Crystals that contain lanthanum: density, bulk modulus and Debye temperature

Calculations with PET-OMat-S in UPET gave the density, bulk modulus and Debye temperature of 8 crystals that contain lanthanum, which are listed in the table. Some of the crystals listed here exist only on paper. The calculations did not establish whether each of them can be made.

```
crystal    structure  density (g/cm³)  bulk modulus (GPa)  elastic Debye temperature (K)
LaPdPt4         Cmmm           14.994               162.5                         263.67
LaSc2FeO6         R3            4.976               145.0                         494.78
LaCu2Pt3        Cmmm           13.323               141.3                         258.49
LaAlInAu3       P2/m           11.203                89.0                         198.08
LaFe3Sn2      P6/mmm            7.835                76.2                         305.18
LaY3Al8         C2/m            4.113                71.4                         437.60
La5As4P         Immm            5.809                64.1                         270.57
LaZnAuBi2       P3m1            8.860                41.1                         147.00
```

- Of all entries, LaPdPt4 had the highest density, at 14.994 g/cm³, and LaY3Al8 the lowest, at 4.113 g/cm³.
- Where the Debye temperature was higher, the density was mostly lower.
- An example that did not follow was LaPdPt4 against LaZnAuBi2. The Debye temperature was 263.67 K for LaPdPt4 and 147.00 K for LaZnAuBi2, yet the density of LaPdPt4 (14.994 g/cm³) was higher than that of LaZnAuBi2 (8.860 g/cm³).